The values in the table below are the lattice parameter b and Young's modulus of 12 crystals of space group P2/m that contain nitrogen, calculated with PBEsol using the unnamed code.

```
crystal,b (Å),Young's modulus (GPa)
WMo3N4,2.8323,620.7
ZrNbMo2N4,2.8981,534.3
HfTiMo2N4,2.9039,519.2
HfNbMo2N4,2.9195,486.4
Sc4Al3InN8,3.0700,377.1
Sc4Al2GaInN8,3.0849,364.1
Sc4AlGa2InN8,3.0883,329.2
Sc4Ga3InN8,3.1078,310.7
Zr5HfN6,3.2119,400.9
YSc2InN4,3.2730,308.4
SrCu2N2,3.3009,133.9
NaScZn4N4,3.3429,202.6
```

The lattice parameter b and the Young's modulus broadly run against each other here, so that a larger lattice parameter b usually comes with a lower Young's modulus. An example that does not follow the pattern is Zr5HfN6, whose lattice parameter b of 3.2119 Å exceeds the 3.0849 Å of Sc4Al2GaInN8, while the Young's modulus of Zr5HfN6 (400.9 GPa) is higher than that of Sc4Al2GaInN8 (364.1 GPa). The largest lattice parameter b belongs to NaScZn4N4 and the smallest lattice parameter b belongs to WMo3N4, with values of 3.3429 Å and 2.8323 Å.